Band gaps of crystals of space group R-3c that contain oxygen: calculated values

Using GPAW 26.7.0 and PBEsol, we determined the band gaps of 14 crystals of space group R-3c that contain oxygen. The table summarizes these results. The geometries were taken from an earlier relaxation with PBE. The mean atomic mass was not a result of the calculations but followed from the chemical formula.

```
crystal    mean atomic mass (u)  band gap (eV)
CaCO3                     20.02           4.96
LuBO3                     46.76           4.91
LiTaO3                    47.18           3.13
LiNO3                     13.79           2.99
LuYO3                     62.37           2.96
LiNbO3                    29.57           2.44
Sr3CaPtO6                 54.00           2.25
Bi2O3                     93.19           2.09
Sr3CdPtO6                 60.58           1.87
TaCuO3                    58.50           0.70
LiBiO3                    52.78           0.58
NbCuO3                    40.89           0.31
CoCO3                     23.79           0.23
Fe2O3                     31.94           0.00
```

The extremes of the band gap were 4.96 eV for CaCO3 and 0.00 eV for Fe2O3. No clear relation between the mean atomic mass and the band gap was found in this table.